For 13 crystals of two elements, the density, volume per atom and density of states near the Fermi level below were calculated with PBE+D3(BJ) in VASP. The mean atomic mass is not a calculated result but follows from the formula.

```
crystal            density (g/cm³)  volume per atom (Å³)  DOS within 0.2 eV of the Fermi level (states/eV per atom)  mean atomic mass (u)
BiI (rock salt)                7.6                 36.54                                                        0.8                167.94
AlAs (rock salt)               4.7                 17.92                                                        0.4                 50.95
VSe2 (P6_3/mmc)                6.0                 19.18                                                        0.4                 69.63
PtBi2 (I4/mmm)                14.0                 24.24                                                        0.4                204.35
SiTe2 (CdI2 type)              6.0                 26.35                                                        0.5                 94.43
AlAs (NiAs type)               4.7                 17.85                                                        0.2                 50.95
Cd2Au (I4/mcm)                11.3                 20.71                                                        0.3                140.60
Li2Au (I4/mcm)                 7.0                 16.65                                                        0.3                 70.28
GaS (rock salt)                4.8                 17.60                                                        0.4                 50.89
NaGa4 (I4/mmm)                 5.1                 19.67                                                        0.2                 60.38
Sb2S (P4/nmm)                  6.5                 23.48                                                        0.5                 91.86
Ta4C3 (R-3m)                  14.8                 12.18                                                        0.3                108.55
Ca2O (R-3m)                    2.5                 20.99                                                        0.4                 32.05
```

Density and mean atomic mass mostly rise together here. One exception: Li2Au has a higher density than SiTe2 (7.0 g/cm³ against 6.0 g/cm³), while its mean atomic mass is lower (70.28 u against 94.43 u). SiTe2 is less dense than Li2Au although its atoms are heavier, because they take up more room: 26.35 Å³ per atom against 16.65 Å³. Density is mean atomic mass divided by volume per atom, so this accounts for the difference. The tendency also fails for Ta4C3 and BiI. Although the density of Ta4C3 is higher (14.8 g/cm³ against 7.6 g/cm³), its mean atomic mass is lower (108.55 u against 167.94 u for BiI). Why BiI is less dense than Ta4C3: its volume per atom is 36.54 Å³, against 12.18 Å³. This more than offsets its heavier atoms, as density equals mean atomic mass divided by volume per atom. Ta4C3 has the highest density in the table (14.8 g/cm³), and Ca2O has the lowest (2.5 g/cm³).